Calculated work function and density of states near the Fermi level for films with (11-20) faces that contain carbon

GPAW 26.7.0 calculations at the PBE level gave the work function and density of states near the Fermi level of the 13 films with (11-20) faces that contain carbon listed here. Before these calculations, each structure was relaxed with PBEsol.

```
crystal           crystal structure                    film  work function (eV)  DOS within 0.2 eV of the Fermi level (states/eV per atom)
Si2GeC(11-20)                   R3m                   5.3 Å               4.972                                                       0.47
Si3C(11-20)                     R3m                   6.8 Å               4.763                                                       0.32
Si3Ge2C(11-20)                 P3m1                   5.4 Å               4.745                                                       0.40
Si13Ge2C5(11-20)                  –  8 Å, Ge at the surface               4.346                                                       0.26
Si3Ge3C2(11-20)                P3m1                   6.7 Å               4.295                                                       0.23
MoC(11-20)                  WC type                   8.7 Å               4.255                                                       0.46
TaNbC2(11-20)                 P-6m2                   3.7 Å               3.935                                                       0.30
NbSiC2(11-20)                   R3m                   9.6 Å               3.932                                                       0.32
TaNbCN(11-20)                   R3m                   7.8 Å               3.887                                                       0.40
ZrWC2(11-20)                  P-6m2                   4.6 Å               3.639                                                       0.81
TiTaC(11-20)                      –  9 Å, Ta at the surface               3.405                                                       0.77
MgBC(11-20)                   P-6m2                   7.1 Å               3.347                                                       0.20
Ti2C(11-20)                    R-3m                   6.1 Å               3.101                                                       1.23
```

The largest work function belongs to Si2GeC(11-20), the smallest to Ti2C(11-20). Knowing the density of states near the Fermi level of a crystal in this table says little about its work function.